# Calculated net spin moment per atom, formation energy and mean nearest-neighbour distance of crystals of two elements

VASP 6.6.1 was used with LDA to calculate the net spin moment per atom, formation energy and mean nearest-neighbour distance of 9 crystals of two elements. The table gives the results.

```
crystal   structure  net moment per atom (μB)  formation energy (eV/atom)  mean nearest-neighbour distance (Å)
BaGd      CsCl type                     3.740                      0.2826                                 3.69
SmTe      NiAs type                     2.993                     -1.5949                                 3.17
GdZn      CsCl type                     3.666                     -0.3528                                 3.02
DyAs      rock salt                     2.449                     -1.4284                                 2.84
PtRu7        P4/mmm                     0.231                      0.5224                                 2.63
InNi3          Pmmm                     0.000                     -0.0273                                 2.45
AlCo3    Cu3Au type                     0.322                     -0.2310                                 2.45
MnFe3        P4/mmm                     1.676                      0.0469                                 2.38
MnFe3          R-3m                     1.609                      0.0559                                 2.36
```

BaGd has the largest mean nearest-neighbour distance in the table, at 3.69 Å. MnFe3 (R-3m) has the smallest, at 2.36 Å. The mean nearest-neighbour distance tends to follow the net spin moment per atom. It is mostly larger where the net spin moment per atom is larger. Check MnFe3 (P4/mmm) and PtRu7 for yourself. MnFe3 (P4/mmm) has the larger net spin moment per atom (1.676 μB, against 0.231 μB for PtRu7), yet its mean nearest-neighbour distance (2.38 Å) is smaller than that of PtRu7 (2.63 Å).